The densities of states near the Fermi level of crystals of space group P3m1 that contain tin

Calculations with FLEUR at the PBE level furnish the densities of states near the Fermi level of the 10 crystals of space group P3m1 that contain tin collected in the following table. The mean atomic mass is not a result of the calculations but follows directly from the chemical formula.

```
crystal      mean atomic mass (u)  DOS within 0.2 eV of the Fermi level (states/eV per atom)
In2Au3SnBi3                 174.0                                                      0.430
GeSnPb2                     151.4                                                      0.590
In2Ag3Au3Sn                 140.3                                                      0.368
Ge3Sn4Pb                    112.5                                                      0.155
Mo2GeSn                      95.8                                                      0.412
GeSn2C                       80.5                                                      0.222
SiSn                         73.4                                                      0.171
SiGe2Sn                      73.0                                                      0.083
Si3Ge4Sn                     61.7                                                      0.085
Si3Ge2Sn                     58.0                                                      0.065
```

The density of states near the Fermi level ranges from 0.065 states/eV per atom for Si3Ge2Sn to 0.590 states/eV per atom for GeSnPb2. There is a general tendency for the density of states near the Fermi level to be higher in those crystals whose mean atomic mass is higher. Compare Ge3Sn4Pb with GeSn2C: the mean atomic mass is higher for Ge3Sn4Pb (112.5 u, against 80.5 u), whereas the density of states near the Fermi level is lower (0.155 states/eV per atom, against 0.222 states/eV per atom). If one separates the 4 crystals that contain silicon from the others, the mean density of states near the Fermi level is 0.101 states/eV per atom in the first group and 0.363 states/eV per atom in the second.